Point defects in crystals that contain zinc and their computed change in volume per atom, distance to the site's neighbours and substitution energy

The table lists change in volume per atom, distance to the site's neighbours and substitution energy for 20 point defects in crystals that contain zinc. All values were calculated with PET-OMat-S+D3(BJ) in UPET.

```
crystal      crystal structure                                                              defect  change in volume (%)  mean distance to neighbours (Å)  substitution energy (eV)
Zn2TeSe                     P2                                          Br-doped, cell of 24 atoms                 1.940                           2.8270                     0.195
Cu2ZnSnSe4               I-42m                                           I-doped, cell of 40 atoms                 1.867                           2.7794                     0.448
MgZnSe2                   P3m1                                          Cl-doped, cell of 36 atoms                 0.624                           2.7034                     0.163
LiZnP             half-Heusler                                          Pb-doped, cell of 48 atoms                 4.365                           2.7003                     4.346
ZnCdTeSe                   R3m                                          Ga-doped, cell of 28 atoms                 1.216                           2.6819                     0.654
MgZnCdS3                  P3m1                                          Se-doped, cell of 24 atoms                 1.248                           2.6794                     0.417
Zn2SeS                     R3m                                          Cl-doped, cell of 32 atoms                 1.399                           2.5971                     0.671
Zn2Sn2SbAs3                 C2                                          Au-doped, cell of 32 atoms                 0.536                           2.5486                     0.807
MgZn3SeS3                  R3m                                          In-doped, cell of 32 atoms                 1.691                           2.4965                     1.114
ZrZnN2                    P3m1                                          Si-doped, cell of 36 atoms                 2.734                           2.4778                     4.078
ZnS                zinc blende                                          Mo-doped, cell of 32 atoms                 0.528                           2.3774                     3.125
Zn2In2S5                   R3m                                          Se-doped, cell of 36 atoms                 0.603                           2.3530                     0.431
Zn3In2S6                  P3m1                                          Al-doped, cell of 33 atoms                 0.689                           2.2900                     0.337
Cu2ZnSnS4                I-42m                                          Al-doped, cell of 32 atoms                −1.862                           2.2658                    −1.656
ZnSnO3                     R32                                          Bi-doped, cell of 40 atoms                 1.701                           2.2595                     2.496
Mg3Zn5O8                    Cm                                          Ag-doped, cell of 32 atoms                 1.847                           2.2371                     3.805
ZnCN2                    I-42d                                          Cd-doped, cell of 48 atoms                 2.058                           2.2236                     0.736
ScZnAlO4                   R3m                                          Ag-doped, cell of 28 atoms                 2.087                           2.1953                     3.988
ZnSi2SnO7                   C2                                          Sb-doped, cell of 33 atoms                 3.222                           1.9558                     5.803
MgZn3O4                   P3m1  Li-doped, −2% biaxial strain in the (0001) plane, cell of 32 atoms                −0.801                           1.9416                     0.171
```

The substitution energy and the change in volume per atom tend to rise together. Mo-doped ZnS and Br-doped Zn2TeSe go against the tendency. The substitution energy is higher for Mo-doped ZnS, at 3.125 eV against 0.195 eV. Its change in volume per atom is still smaller, at 0.528 % against 1.940 %. The 7 crystals that contain sulfur have a mean change in volume per atom of 0.614 %. The others average 1.800 %. Pb-doped LiZnP has the largest change in volume per atom in the table, at 4.365 %. Al-doped Cu2ZnSnS4 has the smallest, at −1.862 %.

Each defect is neutral. Its energy is given for atoms exchanged with the pure elements.